We calculated the volume per atom, density, formation energy and net spin moment per atom of 17 crystals that contain nickel with r2SCAN, using VASP. The table shows the results.

| crystal | structure | volume per atom (Å³) | density (g/cm³) | formation energy (eV/atom) | net moment per atom (μB) |
|---|---|---|---|---|---|
| Cr3NiPb4 | P-3m1 | 22.4 | 9.673 | 0.3215 | 1.393 |
| CoNi2Pt3Si3 | I-4m2 | 14.4 | 10.836 | −0.1446 | 0.155 |
| NiPd3 | C2/c | 14.2 | 11.081 | −0.0016 | 0.500 |
| Al2Ni2Cu3Ag3 | Pm | 13.8 | 8.271 | 0.1009 | 0.087 |
| SrNi3O4 | P4/mmm | 13.0 | 5.225 | −1.4827 | 0.305 |
| NiWPb2O6 | Fm-3m | 12.5 | 9.966 | −1.7208 | 0.200 |
| CoNiPt | I4mm | 12.4 | 13.912 | −0.0750 | 1.025 |
| Mn4Fe8Co3Ni | I4mm | 12.1 | 7.757 | −0.0576 | 2.603 |
| Al2Co3Ni2Cu3 | Pm | 11.7 | 7.637 | 0.0470 | 0.663 |
| Al2Ni5Pd | I4/mmm | 11.6 | 8.101 | −0.4297 | 0.214 |
| Ta2NiO6 | Cmmm | 11.4 | 8.394 | −2.6698 | 0.222 |
| Co6Ni2SiGe3 | Pm | 11.2 | 8.873 | −0.1614 | 0.416 |
| Sc2NiO4 | I4/mmm | 10.8 | 4.663 | −2.6324 | 0.268 |
| Co3NiSi2 | Pm | 10.5 | 7.694 | −0.3953 | 0.384 |
| MgNi2O4 | I4_1/a | 9.9 | 4.947 | −1.6508 | 0.286 |
| MgNi2O4 | spinel | 9.9 | 4.949 | −1.6335 | 0.286 |
| Fe3NiB2 | Cmcm | 9.0 | 7.615 | −0.2291 | 1.200 |

Crystals with a higher density mostly have a larger volume per atom as well. Compared with SrNi3O4, Co6Ni2SiGe3 has a higher density (8.873 g/cm³ against 5.225 g/cm³) but a smaller volume per atom (11.2 Å³ against 13.0 Å³), which runs against the trend. Mean atomic mass in u divided by volume per atom in Å³ gives the density in u/Å³. Multiplying by 1.6605 converts it to g/cm³. The volume per atom ranges from 9.0 Å³ for Fe3NiB2 to 22.4 Å³ for Cr3NiPb4.